### A table of mean nearest-neighbour distance, Fermi velocity, density of states near the Fermi level and density for crystals that contain niobium

We begin with a table of 7 crystals that contain niobium and their mean nearest-neighbour distance, Fermi velocity, density of states near the Fermi level and density. The values come from calculations with r2SCAN, carried out in the unnamed code.

| crystal | mean nearest-neighbour distance (Å) | mean Fermi velocity (×10⁵ m/s) | DOS within 0.2 eV of the Fermi level (states/eV per atom) | density (g/cm³) |
|---|---|---|---|---|
| NbIr (Pmma) | 2.760 | 4.4 | 0.904 | 14.8 |
| NbWMo2 (Cmm2) | 2.724 | 7.2 | 0.446 | 12.0 |
| NbVMo (I4mm) | 2.681 | 4.4 | 0.978 | 8.5 |
| Nb2SiC (P4/mmm) | 2.415 | 6.1 | 0.496 | 6.6 |
| HfNbC2 (P-6m2) | 2.301 | 3.2 | 0.573 | 10.0 |
| NbC (WC type) | 2.273 | 3.7 | 0.784 | 7.5 |
| TiNbC2 (P-3m1) | 2.239 | 5.2 | 0.327 | 6.0 |

Among the crystals in the table, NbIr has the highest density (14.8 g/cm³), and TiNbC2 has the lowest density (6.0 g/cm³). There is a tendency in the table for the density to be higher where the mean nearest-neighbour distance is larger.

An exception is NbVMo. Its mean nearest-neighbour distance (2.681 Å) is larger than that of HfNbC2 (2.301 Å), while its density (8.5 g/cm³) is lower than that of HfNbC2 (10.0 g/cm³). If we take the 4 crystals that contain carbon, their mean density is 7.5 g/cm³. For the remaining crystals it is 11.8 g/cm³.